### Calculated defect formation energy, outward shift of the neighbours and maximum shift of a host atom for point defects in crystals that contain tin

I ran PBEsol calculations in the unnamed plane-wave code on 13 point defects in crystals that contain tin, and the table below collects their defect formation energy, outward shift of the neighbours and maximum shift of a host atom.

| crystal | crystal structure | defect | defect formation energy (eV) | mean outward shift of neighbours (Å) | max. shift of a host atom (Å) |
|---|---|---|---|---|---|
| SiGe2Sn | R3m | Ge-on-Sn antisite (site 2 of 2), cell of 32 atoms | −0.2 | −0.118 | 0.17 |
| GeSn | wurtzite | Ge-on-Sn antisite, cell of 36 atoms | 0.2 | −0.134 | 0.14 |
| Si2Ge3Sn | P3m1 | Sn-on-Ge antisite (site 1 of 6), cell of 48 atoms | 0.2 | 0.117 | 0.15 |
| Ge3Sn | Fmm2 | Sn-on-Ge antisite (next to 2 Ge and 2 Sn), cell of 32 atoms | 0.4 | 0.132 | 0.16 |
| CuAu5Sn6 | R-3 | Sn vacancy, cell of 23 atoms | 1.5 | −0.005 | 0.10 |
| MgSn2Pb2Se5 | Imm2 | Se-on-Pb antisite (site 2 of 2), cell of 30 atoms | 2.0 | 0.039 | 0.35 |
| Ge11Sn5 | Pmm2 | Sn vacancy (site 2 of 3), cell of 31 atoms | 2.1 | −0.716 | 2.24 |
| Nb4Sn3 | I4/mmm | Sn-on-Nb antisite (14-fold site), cell of 35 atoms | 2.1 | 0.052 | 0.16 |
| SnPb5Se2S4 | Cmmm | Sn-on-Se antisite (site 1 of 2), cell of 24 atoms | 2.3 | 0.018 | 0.08 |
| BaZnSnSb2 | Cmc2_1 | Ba vacancy, cell of 29 atoms | 2.9 | −0.041 | 0.18 |
| GeSnO4 | P2/c | O vacancy (next to 1 Ge and 2 Sn), cell of 23 atoms | 4.1 | −0.037 | 0.23 |
| Nb3Sn | Pm-3n | Sn vacancy, cell of 31 atoms | 4.7 | −0.038 | 0.04 |
| MgZnSn2O6 | R3 | Sn vacancy (site 1 of 2), cell of 39 atoms | 10.2 | 0.205 | 0.28 |

The defect formation energy is highest for the Sn vacancy in MgZnSn2O6 and lowest for the Ge-on-Sn antisite in SiGe2Sn, at 10.2 eV and −0.2 eV respectively. In this table, the defect formation energy and the maximum shift of a host atom show no clear relation. The defects are neutral, and their energies are for atoms exchanged with the pure elements.